### Results for crystals that contain molybdenum: density of states near the Fermi level and volume per atom

We calculated the density of states near the Fermi level and volume per atom of 12 crystals that contain molybdenum with r2SCAN, using GPAW. The results are collected in the table. One column, the mean atomic mass, comes from the formula rather than from the calculations.

| crystal | structure | DOS within 0.2 eV of the Fermi level (states/eV per atom) | volume per atom (Å³) | mean atomic mass (u) |
|---|---|---|---|---|
| AgMo | CsCl type | 1.3 | 16.42 | 101.9 |
| NbMoC2 | P4/mmm | 0.5 | 10.78 | 53.2 |
| TiNbMoN3 | Amm2 | 0.1 | 10.16 | 46.5 |
| TaVMoC2 | R3m | 0.6 | 11.48 | 70.4 |
| MoC | zinc blende | 0.6 | 12.70 | 54.0 |
| TaWMo2 | P2/m | 0.4 | 16.25 | 139.2 |
| HfMoS4 | Cmmm | 0.8 | 20.73 | 67.1 |
| Ta2WMoP4 | Pmm2 | 0.4 | 15.13 | 95.7 |
| MoP2 | P6/mmm | 0.6 | 13.91 | 52.6 |
| WMo3C4 | Pmm2 | 0.2 | 10.34 | 65.0 |
| Mo3B2 | P4/mbm | 0.5 | 11.38 | 61.9 |
| MoAsP | Cm | 0.3 | 15.84 | 67.3 |

The volume per atom ranges from 10.16 Å³ for TiNbMoN3 to 20.73 Å³ for HfMoS4. As a rule, the mean atomic mass is higher where the volume per atom is larger, though the rule is not strict. One exception is MoP2. Its volume per atom is larger than that of WMo3C4 (13.91 Å³ against 10.34 Å³), and still its mean atomic mass, at 52.6 u, is lower than that of WMo3C4, at 65.0 u. The mean volume per atom is 11.32 Å³ for the 4 crystals that contain carbon and 14.98 Å³ for all others. Although AgMo and TaWMo2 agree closely in volume per atom (16.42 Å³, 16.25 Å³), they differ clearly in mean atomic mass (101.9 u, 139.2 u).